Computed maximum shift of a host atom, outward shift of the neighbours, maximum atomic spin moment and maximum gap near the Fermi level of point defects in crystals that contain selenium

We calculated maximum shift of a host atom, outward shift of the neighbours, maximum atomic spin moment and maximum gap near the Fermi level for 7 point defects in crystals that contain selenium. The runs used r2SCAN+D3(BJ) in VASP. Results are in the table.

```
crystal	crystal structure	defect	max. shift of a host atom (Å)	mean outward shift of neighbours (Å)	max. spin moment of an atom (μB)	max. gap near the Fermi level (eV)
In2SeS	P-3m1	In vacancy (next to 1 In and 3 Se), cell of 31 atoms	1.3	0.1	0.197	0.33
Ga4TeSe2S	P3m1	S-on-Ga antisite (site 3 of 4), cell of 32 atoms	0.8	0.2	0.325	0.65
Ga2SeS	P-6m2	S-on-Ga antisite (next to 1 Ga and 3 Se), cell of 32 atoms	0.8	0.2	0.338	0.63
Ga2In2Se3S	P3m1	Ga vacancy (site 1 of 2), cell of 31 atoms	0.6	0.0	0.100	0.60
Al4Se3S	Cm	Al-on-S antisite, cell of 32 atoms	0.5	0.4	0.076	0.40
AlPSe4	I222	Se-on-P antisite, cell of 36 atoms	0.3	0.2	0.138	1.06
TiSn2Se2S4	P3m1	Se vacancy (next to 3 Ti), cell of 35 atoms	0.3	0.3	0.583	0.28
```

The maximum gap near the Fermi level does not follow the maximum atomic spin moment in any clear way in this set. The maximum atomic spin moment of the Se vacancy in TiSn2Se2S4 is the largest in the set (0.583 μB). The maximum atomic spin moment of the Al-on-S antisite in Al4Se3S is the smallest (0.076 μB).